## Calculated distance to the site's neighbours, density of states near the Fermi level, change in volume per atom and substitution energy of point defects in crystals that contain zirconium

This table holds 11 point defects in crystals that contain zirconium. The distance to the site's neighbours, density of states near the Fermi level, change in volume per atom and substitution energy shown for each were calculated with PBEsol in VASP.

```
crystal,crystal structure,defect,mean distance to neighbours (Å),DOS within 0.4 eV of the Fermi level (states/eV per atom),change in volume (%),substitution energy (eV)
ZrHg3,Cu3Au type,"Sn-doped, cell of 32 atoms",3.1744,0.64,1.4,1.075
Zr6AlSn,Pm-3,"Zn-doped, cell of 32 atoms",3.0763,1.16,-0.3,0.561
ZrCuSiAs,P4/nmm,"Ta-doped, cell of 32 atoms",2.7066,0.23,-0.8,1.609
ZrTi3Si8,Cm,"Nb-doped, cell of 24 atoms",2.6832,0.31,0.5,0.477
Zr4CN3,P2/m,"Cl-doped, cell of 32 atoms",2.4844,0.26,2.9,2.976
Zr2AlC,P6_3/mmc,"S-doped, cell of 32 atoms",2.4216,0.41,1.4,-1.022
Zr3HfCN3,R3m,"O-doped, cell of 32 atoms",2.3516,0.27,0.1,-1.582
ZrHfN2,P4/mmm,"O-doped, cell of 32 atoms",2.3482,0.30,0.1,-1.120
Zr2NbN3,P-3m1,"O-doped, cell of 24 atoms",2.3282,0.36,0.1,-1.354
ZrNb3C4,R-3m,"N-doped, cell of 32 atoms",2.2703,0.31,-0.2,-1.332
Zr2InC,P6_3/mmc,"N-doped, cell of 32 atoms",2.2675,0.33,-0.6,-2.074
```

The largest distance to the site's neighbours in the table belongs to Sn-doped ZrHg3 (3.1744 Å), the smallest to N-doped Zr2InC (2.2675 Å). I see a tendency for distance to the site's neighbours and substitution energy to go up together, with some exceptions. Among the exceptions I count Zn-doped Zr6AlSn and Cl-doped Zr4CN3. Here the crystal with the larger distance to the site's neighbours, Zn-doped Zr6AlSn (3.0763 Å against 2.4844 Å), has the lower substitution energy (0.561 eV against 2.976 eV). I also find an exception in O-doped Zr3HfCN3 and N-doped ZrNb3C4. With a larger distance to the site's neighbours than N-doped ZrNb3C4 (2.3516 Å versus 2.2703 Å), O-doped Zr3HfCN3 still has a lower substitution energy, -1.582 eV versus -1.332 eV. Averaged over the 5 crystals that contain carbon, the distance to the site's neighbours is 2.3591 Å, against 2.7195 Å for the rest.

For the defect energies, the defects are neutral and any atom added or removed is exchanged with its pure element.